## Films that contain gallium and their calculated band gap, mean nearest-neighbour distance and ionisation energy

The table gives the band gap, mean nearest-neighbour distance and ionisation energy calculated for 16 films that contain gallium. The calculations were performed with the unnamed plane-wave code at the r2SCAN level.

\begin{tabular}{lrrrrr}
\hline
crystal & crystal structure & film & band gap (eV) & mean nearest-neighbour distance (Å) & ionisation energy (eV) \\
\hline
Ga2InAsP2(010) & Imm2 & 12.0 Å & 0.918 & 2.40 & 5.27 \\
ScZnGaO4(11-20) & R3m & 8.2 Å & 3.075 & 1.93 & 6.07 \\
Ga6Sb2AsP3(100) & C2 & 12.3 Å & 1.106 & 2.41 & 5.10 \\
GaCdSbSe(11-20) & R3m & 19.4 Å & 1.049 & 2.55 & 5.11 \\
Sr2GaSbO6(100) & I4/m & 8.3 Å & 1.715 & 2.02 & 6.21 \\
ScAl3Ga2N6(010) & C2/m & 13.4 Å & 0.839 & 1.99 & 5.08 \\
Ga2SbAs(11-20) & – & 8 Å, As at the surface & 1.044 & 2.49 & 4.94 \\
AlGa2InSb4(11-20) & R3m & 11.0 Å & 0.811 & 2.67 & 4.81 \\
GaN(110) & zinc blende & 11.1 Å & 1.932 & 1.91 & 5.92 \\
GaIn4Sb3As2(010) & Cm & 8.9 Å & 1.132 & 2.64 & 4.89 \\
Al2GaInSbAs3(010) & Cm & 4.2 Å & 1.960 & 2.45 & 5.54 \\
GaInAs2(11-20) & R3m & 8.3 Å & 1.366 & 2.49 & 5.19 \\
GaAlN2(11-20) & P3m1 & 7.9 Å & 2.595 & 1.86 & 5.86 \\
AlGaO3(100) & C2/m & 17.9 Å & 4.077 & 1.80 & 7.36 \\
Ga3AsN2(110) & Cmc2\_1 & 10.3 Å & 1.555 & 2.01 & 5.63 \\
GdGaO3(11-20) & – & 7 Å, Ga at the surface & 2.153 & 1.92 & 6.72 \\
\hline
\end{tabular}

The band gap ranges from 0.811 eV for AlGa2InSb4(11-20) to 4.077 eV for AlGaO3(100). A tendency for the band gap to be larger in crystals whose ionisation energy is higher can be seen in the table. A deviation is observed for Ga2InAsP2(010) compared with GaIn4Sb3As2(010). Its ionisation energy is higher (5.27 eV against 4.89 eV), but its band gap (0.918 eV) is smaller than that of GaIn4Sb3As2(010) (1.132 eV). A mean band gap of 2.755 eV is obtained for the 4 crystals that contain oxygen, and one of 1.359 eV for the remaining crystals.